### Maximum shift of a host atom and gap between filled and empty levels: values for point defects in crystals that contain tin

This table collects calculated maximum shift of a host atom and gap between filled and empty levels for 10 point defects in crystals that contain tin. All values come from PBE+D3(BJ) calculations carried out in VASP.

| crystal | crystal structure | defect | max. shift of a host atom (Å) | gap between filled and empty levels (eV) |
|---|---|---|---|---|
| Sn4Se3S5 | Cm | S interstitial, cell of 25 atoms | 0.43 | 0.00 |
| GeSnSe3S | P3m1 | Ge interstitial, cell of 25 atoms | 0.30 | 0.00 |
| HfSn2SeS5 | P3m1 | Hf interstitial, cell of 37 atoms | 0.39 | 0.00 |
| SnS2 | CdI2 type | F interstitial, cell of 28 atoms | 1.95 | 0.00 |
| MgSnO2 | P2_1/m | Mg vacancy (4-fold site), cell of 31 atoms | 0.51 | 0.03 |
| Sn3Se4S2 | P3m1 | Sn vacancy (site 3 of 3), cell of 35 atoms | 1.56 | 0.20 |
| HfSnSe4 | P-3m1 | Sn vacancy, cell of 23 atoms | 0.98 | 0.26 |
| TiSnS4 | P3m1 | Sn vacancy, cell of 23 atoms | 1.06 | 0.41 |
| SnSeS | P3m1 | Se-on-Sn antisite (next to 6 Se), cell of 36 atoms | 0.04 | 0.64 |
| HfSn3S8 | Cm | S vacancy (site 2 of 8), cell of 23 atoms | 1.20 | 0.76 |

Within this set, knowing the gap between filled and empty levels of a crystal says little about its maximum shift of a host atom.